**Densities of states near the Fermi level of crystals that contain silver**

For 12 crystals that contain silver, the densities of states near the Fermi level were obtained from PBE calculations carried out in Elk, and the results are compiled below. The crystal structures had been relaxed beforehand with r2SCAN. The mean atomic mass is not a calculated result but follows directly from the chemical formula.

```
crystal     structure  mean atomic mass (u)  DOS within 0.2 eV of the Fermi level (states/eV per atom)
AlAg             Cmmm                  67.4                                                       0.27
MgAg        CsCl type                  66.1                                                       0.28
AgAu           P4/mmm                 152.4                                                       0.29
In4Ag3           Amm2                 111.8                                                       0.36
Ag3Sn4           Amm2                 114.1                                                       0.36
Ag2Sn    antifluorite                 111.5                                                       0.39
YAg3B           Pm-3m                  84.7                                                       0.41
TiAg           P4/nmm                  77.9                                                       0.51
AgW              Cmmm                 145.9                                                       0.68
AgMo             Cmmm                 101.9                                                       0.70
AgRe             Cmmm                 147.0                                                       0.76
Zr2AgC       P6_3/mmc                  75.6                                                       0.84
```

The densities of states near the Fermi level are not ordered in any evident manner by the mean atomic masses. With 0.84 states/eV per atom, the density of states near the Fermi level of Zr2AgC is the highest in the set. The lowest density of states near the Fermi level, 0.27 states/eV per atom, is calculated for AlAg.